Calculated volume per atom and density of crystals that contain rhenium

We calculated the volume per atom and density of 10 crystals that contain rhenium. The calculations used rev-vdW-DF2 and were run in VASP. The formula alone gives the mean atomic mass. No calculation was needed for it.

```
crystal            volume per atom (Å³)  density (g/cm³)  mean atomic mass (u)
ReMoO6 (Amm2)                      12.5             6.28                  47.3
ReNCl4 (I4)                        22.4             4.22                  57.0
ReSnS4 (P2/m)                      20.1             5.96                  72.2
ReMoSeS3 (P3m1)                    18.5             6.83                  76.2
ReMo3Te3S5 (Pm)                    20.6             6.83                  84.8
ZrReSnSe6 (P3m1)                   23.8             6.75                  96.7
ReMo3Te4Se4 (Pm)                   22.7             7.91                 108.4
TaReSe4 (P-6m2)                    21.1             8.97                 113.8
ReMoTe4 (Cm)                       25.8             8.52                 132.1
ReTe2 (CdI2 type)                  25.3             9.65                 147.1
```

The volume per atom and the mean atomic mass tend to rise together. A larger volume per atom usually comes with a higher mean atomic mass. Compare ReNCl4 with ReMoSeS3. The volume per atom is 22.4 Å³ for ReNCl4 and 18.5 Å³ for ReMoSeS3. The mean atomic mass is 57.0 u for ReNCl4 and 76.2 u for ReMoSeS3, so it is lower for the crystal with the larger volume per atom. A similar volume per atom does not mean a similar mean atomic mass. ReNCl4 has 22.4 Å³ and ReMo3Te4Se4 has 22.7 Å³, but their mean atomic masses are 57.0 u and 108.4 u.